Calculated values of band gap and effective hole mass for crystals that contain zinc

I ran r2SCAN calculations in VASP for 9 crystals that contain zinc, and the table gives the band gap and effective hole mass that came out of them.

| crystal | band gap (eV) | hole mass (mₑ) |
|---|---|---|
| Zn4SiSn3P8 (C2) | 1.463 | 0.23 |
| Zn3BeTe4 (R3m) | 2.141 | 0.26 |
| ZnIn2TeSe3 (Cm) | 1.101 | 0.29 |
| MgZn2CdTe2Se2 (Cmm2) | 1.440 | 0.31 |
| Zn5Cd3O8 (Pm) | 0.366 | 0.34 |
| ZnAlPS (R3m) | 2.566 | 0.39 |
| MgZnSe2 (Cm) | 2.604 | 0.46 |
| CaZn6CdS8 (P-42m) | 2.461 | 0.56 |
| K6ZnCdH10 (I-42m) | 4.061 | 2.18 |

Of all the crystals here, K6ZnCdH10 has the largest band gap (4.061 eV), while Zn5Cd3O8 has the smallest (0.366 eV). On the whole, the band gap is larger where the effective hole mass is larger, though not in every case.

The tendency does not hold for Zn5Cd3O8 and Zn4SiSn3P8. The effective hole mass of Zn5Cd3O8 is 0.34 mₑ and that of Zn4SiSn3P8 is 0.23 mₑ, but the band gap of Zn5Cd3O8, 0.366 eV, is smaller than the 1.463 eV of Zn4SiSn3P8. The tendency is likewise broken by MgZn2CdTe2Se2 and Zn3BeTe4: the effective hole mass is larger for MgZn2CdTe2Se2 (0.31 mₑ) than for Zn3BeTe4 (0.26 mₑ), but the band gap is smaller for MgZn2CdTe2Se2 (1.440 eV) than for Zn3BeTe4 (2.141 eV).